**Crystals that contain yttrium compared by formation energy, volume per atom and maximum atomic spin moment**

For 8 crystals that contain yttrium, the table gives formation energy, volume per atom and maximum atomic spin moment. The values come from PBE calculations that I run in VASP.

\begin{tabular}{lrrr}
\hline
crystal & formation energy (eV/atom) & volume per atom (Å³) & max. spin moment of an atom (μB) \\
\hline
YCo12B6 (R-3m) & -0.352 & 9.9 & 0.91 \\
Y3Ni8B6 (Fmmm) & -0.462 & 11.2 & 0.00 \\
YCr2Fe10 (Immm) & 0.000 & 12.6 & 2.38 \\
Y3Ni13C2 (P6/mmm) & -0.286 & 12.7 & 0.35 \\
YMn6Si3Ge2Sn (P-6m2) & -0.312 & 14.5 & 2.05 \\
Y2Co3Cu9As7 (P-6) & -0.226 & 14.9 & 0.02 \\
YAl10Fe2 (Cmcm) & -0.357 & 15.6 & 0.00 \\
Y3Fe2Si3 (Cmcm) & -0.678 & 18.3 & 0.00 \\
\hline
\end{tabular}

Crystals with a higher formation energy mostly have a larger maximum atomic spin moment as well, though not without exception. Against this tendency, Y2Co3Cu9As7 has a higher formation energy than YCo12B6 (-0.226 eV/atom against -0.352 eV/atom) and yet a smaller maximum atomic spin moment (0.02 μB against 0.91 μB).

PBE usually gives volumes slightly larger than measured, and so densities slightly too low.